Computed surface energy and mean nearest-neighbour distance of selected films with (001) faces that contain nitrogen

The table lists the surface energy and mean nearest-neighbour distance of 11 films with (001) faces that contain nitrogen, calculated with PET-OMAD-S in UPET.

\begin{tabular}{lrrrr}
\hline
crystal & crystal structure & film & surface energy (J/m²) & mean nearest-neighbour distance (Å) \\
\hline
SiGeN2O(001) & P2\_1 & 4.8 Å & 1.510 & 1.70 \\
Ti2N(001) & I4\_1/amd & 11.1 Å & 1.897 & 2.04 \\
TiN(001) & rock salt & 6.3 Å & 1.360 & 2.05 \\
Sc2AlN3(001) & I4/mmm & 13.0 Å & 1.069 & 2.06 \\
ZrTi2N3(001) & Immm & 13.8 Å & 3.205 & 2.10 \\
Hf2TiN3(001) & I4/mmm & 20.2 Å & 1.153 & 2.15 \\
Nb2CN(001) & Pmmn & 18.8 Å & 2.008 & 2.16 \\
Sc2InN3(001) & Immm & 14.5 Å & 2.719 & 2.17 \\
Sc4InN5(001) & I4/m & 6.8 Å & 1.193 & 2.19 \\
HfNbN2(001) & Pmmn & 15.8 Å & 2.009 & 2.19 \\
HfN(001) & rock salt & 13.6 Å & 1.417 & 2.21 \\
\hline
\end{tabular}

Comparing the mean nearest-neighbour distance with the surface energy for these crystals gives no clear relation. The mean nearest-neighbour distance ranges from 1.70 Å for SiGeN2O(001) to 2.21 Å for HfN(001).